Values of distance to the site's neighbours and density of states near the Fermi level in point defects in crystals that contain rhenium

For 7 point defects in crystals that contain rhenium I have put together the distance to the site's neighbours and density of states near the Fermi level below. None of these numbers are measured. They come from r2SCAN calculations run in VASP.

<table>
<tr><th>crystal</th><th>crystal structure</th><th>defect</th><th>mean distance to neighbours (Å)</th><th>DOS within 0.4 eV of the Fermi level (states/eV per atom)</th></tr>
<tr><td>RuRe2B2</td><td>P4/mbm</td><td>12.5% W</td><td>2.65</td><td>0.5</td></tr>
<tr><td>AlRe3</td><td>Cmcm</td><td>C-doped, cell of 24 atoms</td><td>2.54</td><td>0.6</td></tr>
<tr><td>ReMoTe2S2</td><td>Imm2</td><td>25% P</td><td>2.36</td><td>0.5</td></tr>
<tr><td>BaReO3</td><td>cubic perovskite</td><td>14.3% Bi</td><td>2.25</td><td>0.5</td></tr>
<tr><td>ReB2</td><td>P6_3/mmc</td><td>6.25% P</td><td>1.98</td><td>0.2</td></tr>
<tr><td>Re3MoO12</td><td>Pmmm</td><td>Ta-doped, cell of 32 atoms</td><td>1.96</td><td>0.2</td></tr>
<tr><td>ReO3</td><td>ReO3 type</td><td>W-doped, cell of 32 atoms</td><td>1.90</td><td>0.2</td></tr>
</table>

The distance to the site's neighbours is largest for RuRe2B2 with 12.5% W (2.65 Å) and smallest for W-doped ReO3 (1.90 Å). As a rough guide, the crystals whose distance to the site's neighbours is larger are mostly also the ones whose density of states near the Fermi level is higher.

The tendency does not hold for RuRe2B2 with 12.5% W and C-doped AlRe3. Although RuRe2B2 with 12.5% W has a larger distance to the site's neighbours (2.65 Å against 2.54 Å), its density of states near the Fermi level (0.5 states/eV per atom) is lower than that of C-doped AlRe3 (0.6 states/eV per atom). Averaged over the 3 crystals that contain oxygen, the distance to the site's neighbours is 2.04 Å. For the remaining crystals the mean is 2.38 Å.